The following 6 films that contain zirconium are listed with their ionisation energy and electron affinity, as calculated in SIESTA with PBE. The crystal structures were relaxed beforehand with PBEsol.

```
crystal           crystal structure   film  ionisation energy (eV)  electron affinity (eV)
SrZrO3(001)                    Pnma  5.8 Å                     4.9                   1.368
ZrO2(100)                  P4_2/nmc  5.4 Å                     4.5                   1.994
ZrSiC2(11-20)                P6_3mc  6.6 Å                     3.2                   2.558
BaZrS3(001)                    Pnma  3.5 Å                     4.5                   3.869
ZrP2(010)                      Pnma  5.2 Å                     3.9                   3.883
Zr4HfSe10(10-11)               R-3m  8.5 Å                     5.4                   5.336
```

The highest ionisation energy belongs to Zr4HfSe10(10-11), at 5.4 eV. The lowest belongs to ZrSiC2(11-20), at 3.2 eV. No clear connection between electron affinity and ionisation energy is apparent here.